This entry records band gaps of 9 crystals that contain germanium. The values were calculated with PBEsol+D3(BJ), using SIESTA 5.4.2. Relaxation of the structures had been done with PBEsol, ahead of the calculations listed here. Mean atomic masses were taken from the formulas and were not a result of the calculations.

| crystal | structure | band gap (eV) | mean atomic mass (u) |
|---|---|---|---|
| Ag2GeS3 | Cmc2_1 | 0.6 | 64 |
| GeSn3O8 | Immm | 0.7 | 46 |
| ZnGeN2 | R3m | 0.0 | 42 |
| Ge3SnO8 | Immm | 1.0 | 39 |
| Si3Ge3N8 | P-6 | 3.3 | 30 |
| SiGeN2O | P1 | 3.9 | 29 |
| SiGeN2O | Cm | 3.7 | 29 |
| SiGeO4 | Cmmm | 2.9 | 27 |
| Si2GeN4 | Cc | 3.3 | 26 |

Where the band gap was larger, the mean atomic mass was mostly lower. Against this tendency, SiGeN2O (P1) had a larger band gap than Si2GeN4 (3.9 eV and 3.3 eV) but a higher mean atomic mass (29 u and 26 u).

Of the crystals listed, 5 contain silicon. Their mean band gap was 3.4 eV, that of the others 0.6 eV. Of the crystals listed, SiGeN2O (P1) had the largest band gap, 3.9 eV, and ZnGeN2 the smallest band gap, 0.0 eV.